### Results for sheets that contain tellurium: ionisation energy and electron affinity

Listed below are the ionisation energy and electron affinity of 6 sheets that contain tellurium, as calculated with rev-vdW-DF2 using VASP. Structural relaxation was carried out with PBE+D3(BJ) before the calculations reported here.

```
crystal	form	ionisation energy (eV)	electron affinity (eV)
WTeS	2 layers	4.86	3.9
Bi2Te2Se	single layer	5.53	4.7
BiSbTe3	single layer	5.32	4.4
CuTe2Cl	3 layers	5.24	4.6
Ga5InTe6	single layer	5.13	3.8
Bi2Te3	2 layers	5.15	4.6
```

The ionisation energy ranges from 4.86 eV for WTeS to 5.53 eV for Bi2Te2Se. Where the ionisation energy is higher, the electron affinity is mostly larger too.

An exception to this trend is BiSbTe3: its ionisation energy is higher than that of Bi2Te3 (5.32 eV vs 5.15 eV), yet its electron affinity is smaller (4.4 eV vs 4.6 eV). When the crystals are divided according to whether they contain bismuth, the mean ionisation energy is 5.33 eV for the 3 that do and 5.08 eV for those that do not.